# Mean nearest-neighbour distance and formation energy for crystals that contain rhenium

Listed below are 6 crystals that contain rhenium. For each, the mean nearest-neighbour distance and formation energy were calculated with r2SCAN, using the unnamed plane-wave code.

| crystal | mean nearest-neighbour distance (Å) | formation energy (eV/atom) |
|---|---|---|
| ReMoO6 (P42_12) | 1.8258 | -1.8860 |
| ReO3 (ReO3 type) | 1.8733 | -1.7570 |
| ReWO6 (Pmma) | 1.8770 | -2.0189 |
| Re2SiGe (P2_1) | 2.4205 | -0.0511 |
| Re3Si (Pm-3n) | 2.4907 | 0.2303 |
| ReW7 (C2/m) | 2.7317 | 0.0136 |

In most cases, the crystal with the larger mean nearest-neighbour distance also has the higher formation energy. Some pairs break this pattern. ReWO6 and ReMoO6 go against this tendency. ReWO6 has the larger mean nearest-neighbour distance of the two (1.8770 Å against 1.8258 Å). Yet its formation energy is lower (-2.0189 eV/atom against -1.8860 eV/atom).